The table holds calculated entropy at 298 K and Debye temperature of 16 crystals that contain germanium. Method: PET-OMAD-S. Program: UPET.

| crystal | structure | entropy at 298 K (J/(K·mol of atoms)) | elastic Debye temperature (K) |
|---|---|---|---|
| GeO2 | I4_1/amd | 15.87 | 606.74 |
| WGe3O8 | Immm | 16.84 | 616.22 |
| Ge3PbO8 | Immm | 17.87 | 495.24 |
| Ge5C3 | P-43m | 19.52 | 526.99 |
| CdGeN2 | R-3m | 22.12 | 450.64 |
| Si5Ge | P3m1 | 22.24 | 497.01 |
| LiCo2Ge | Heusler | 22.76 | 537.83 |
| SiGe | zinc blende | 25.95 | 409.15 |
| Mo6SiGe | Pm-3 | 26.38 | 496.15 |
| SiGe | Imm2 | 27.08 | 366.33 |
| TaSiGe | P4/nmm | 28.33 | 400.77 |
| Ni4Si3Ge | R3 | 28.94 | 334.10 |
| SiGe5 | I-4m2 | 30.42 | 344.80 |
| Mg8Ge3Sn | Pm-3m | 32.00 | 363.10 |
| Hf4Ni4Ge3Sn | P-43m | 32.12 | 341.88 |
| CaMgGe | half-Heusler | 32.77 | 335.80 |

CaMgGe has the highest entropy at 298 K in the table, 32.77 J/(K·mol of atoms). The lowest entropy at 298 K belongs to GeO2, with 15.87 J/(K·mol of atoms). A higher Debye temperature mostly goes with a lower entropy at 298 K.

LiCo2Ge and Ge3PbO8 break the trend. The Debye temperature is higher for LiCo2Ge (537.83 K) than for Ge3PbO8 (495.24 K). The entropy at 298 K is higher for LiCo2Ge (22.76 J/(K·mol of atoms)) than for Ge3PbO8 (17.87 J/(K·mol of atoms)). Mo6SiGe and CdGeN2 form a further exception. Mo6SiGe has the higher Debye temperature (496.15 K, with 450.64 K for CdGeN2). Its entropy at 298 K is nevertheless higher (26.38 J/(K·mol of atoms), with 22.12 J/(K·mol of atoms) for CdGeN2). Compare Ge3PbO8 and Mo6SiGe. The Debye temperature is 495.24 K and 496.15 K, nearly equal. The entropy at 298 K is 17.87 J/(K·mol of atoms) and 26.38 J/(K·mol of atoms), clearly different.